### Band gap, maximum zone-centre phonon frequency without LO shift and estimated Vickers hardness for a set of crystals of three elements

Below are band gap, maximum zone-centre phonon frequency without LO shift and estimated Vickers hardness of 12 crystals of three elements. They come from PBEsol calculations run in the unnamed code.

| crystal | structure | band gap (eV) | max. phonon at Γ, no LO shift (cm⁻¹) | estimated Vickers hardness (GPa) |
|---|---|---|---|---|
| Al5InP6 | C222 | 1.5 | 442.29 | 6.5 |
| Al5InAs6 | C222 | 1.4 | 375.43 | 5.6 |
| Al5AsP4 | Imm2 | 1.3 | 442.61 | 6.7 |
| Ge2SnC3 | Imm2 | 1.3 | 731.64 | 18.7 |
| Al3AsP2 | P-4m2 | 1.2 | 461.73 | 6.6 |
| Ga2In3P5 | Imm2 | 0.9 | 361.83 | 5.9 |
| Ga4As3P | Amm2 | 0.7 | 339.96 | 6.9 |
| Ga2InN3 | Imm2 | 0.7 | 649.56 | 12.6 |
| In5As4P | Imm2 | 0.0 | 307.47 | 4.2 |
| Ga2In3As5 | Imm2 | 0.0 | 249.01 | 4.8 |
| GaIn2Sb3 | Imm2 | 0.0 | 204.47 | 3.5 |
| In2SbP | P3m1 | 0.0 | 303.58 | 3.5 |

The 8 crystals that contain indium have a mean estimated Vickers hardness of 5.8 GPa. The others average 9.7 GPa. Where the estimated Vickers hardness is higher, the maximum zone-centre phonon frequency without LO shift is usually higher too. Ga4As3P and Al5InP6 go against the tendency. The estimated Vickers hardness is higher for Ga4As3P, at 6.9 GPa against 6.5 GPa. Its maximum zone-centre phonon frequency without LO shift is still lower, at 339.96 cm⁻¹ against 442.29 cm⁻¹.